The table below lists density and mean nearest-neighbour distance for 10 crystals of space group Imm2, calculated with PBEsol in VASP 6.6.1.

```
crystal    density (g/cm³)  mean nearest-neighbour distance (Å)
BaTi2SnO6              5.8                                1.988
Zn4CdO5                6.0                                1.992
AlGa2AsN2              5.2                                2.009
SrRu2PbO6              8.2                                2.082
Ga5As3N2               5.7                                2.139
TaNbCrC3               9.7                                2.143
Ge5C                   5.6                                2.154
CoNi3Rh               10.1                                2.429
Al2GaSb2P              4.3                                2.471
Ga3BiAsP               5.9                                2.476
```

Knowing density gives no clear indication of mean nearest-neighbour distance for these crystals. Ga3BiAsP has the largest mean nearest-neighbour distance, 2.476 Å, and BaTi2SnO6 the smallest, 1.988 Å. For Zn4CdO5 and Ga3BiAsP, density is nearly equal at 6.0 g/cm³ and 5.9 g/cm³, while mean nearest-neighbour distance differs clearly, 1.992 Å against 2.476 Å.